### Band gap and mean nearest-neighbour distance across sheets that contain sulfur, computed values

The values in the table are computed ones: the band gap and mean nearest-neighbour distance of 8 sheets that contain sulfur, from MS2 runs in GPAW 26.7.0.

| crystal | band gap (eV) | mean nearest-neighbour distance (Å) |
|---|---|---|
| PbS | 1.80 | 2.662 |
| SnSeS | 1.38 | 2.621 |
| ZrS2 | 1.54 | 2.565 |
| TiSn2Se3S3 | 0.41 | 2.530 |
| GeSn2Se3S3 | 1.07 | 2.511 |
| TaSeS | 0.00 | 2.508 |
| Ta2SiS2 | 0.00 | 2.502 |
| TaS2 | 0.00 | 2.470 |

Of the crystals in the table, 3 contain tantalum. Their mean band gap is 0.00 eV, while the others have a mean of 1.24 eV. If you compare two crystals from the table, the one with the larger band gap usually also has the larger mean nearest-neighbour distance. An example that breaks the trend is ZrS2, which has a larger band gap than SnSeS (1.54 eV and 1.38 eV) but a mean nearest-neighbour distance that is smaller (2.565 Å and 2.621 Å).